A comparison of work function and density of states near the Fermi level among films that contain silicon

Here we give the work function and density of states near the Fermi level for 9 films that contain silicon. These are calculated values, obtained with vdW-DF-cx in SIESTA 5.4.2. The crystal structures used here had been relaxed beforehand with r2SCAN.

| crystal | crystal structure | film | work function (eV) | DOS within 0.2 eV of the Fermi level (states/eV per atom) |
|---|---|---|---|---|
| PdPtSi(100) | I-4m2 | 6.0 Å | 4.94 | 0.221 |
| Si7C(100) | C2/m | 3.7 Å | 4.61 | 0.453 |
| TiIrSi2(010) | Pmc2_1 | 9.3 Å | 4.63 | 0.671 |
| TaWSi(010) | Ima2 | 12.0 Å | 3.68 | 0.723 |
| TiSi(110) | Pnma | 6.3 Å | 3.89 | 0.784 |
| ZrNi2Si2(100) | I4/mmm | 5.6 Å | 4.37 | 0.803 |
| TiNiSiGe(100) | Pmn2_1 | 5.8 Å | 4.33 | 0.806 |
| NbWSi4(100) | Cmmm | 6.9 Å | 4.12 | 0.808 |
| HfNi2Si(001) | Pmma | 6.0 Å | 3.68 | 0.866 |

In this set, a larger work function generally comes with a lower density of states near the Fermi level, although the relation is not strict. Compare TiNiSiGe(100) and TaWSi(010). The work function of TiNiSiGe(100) (4.33 eV) is larger than that of TaWSi(010) (3.68 eV), but the density of states near the Fermi level of TiNiSiGe(100) (0.806 states/eV per atom) is higher than that of TaWSi(010) (0.723 states/eV per atom).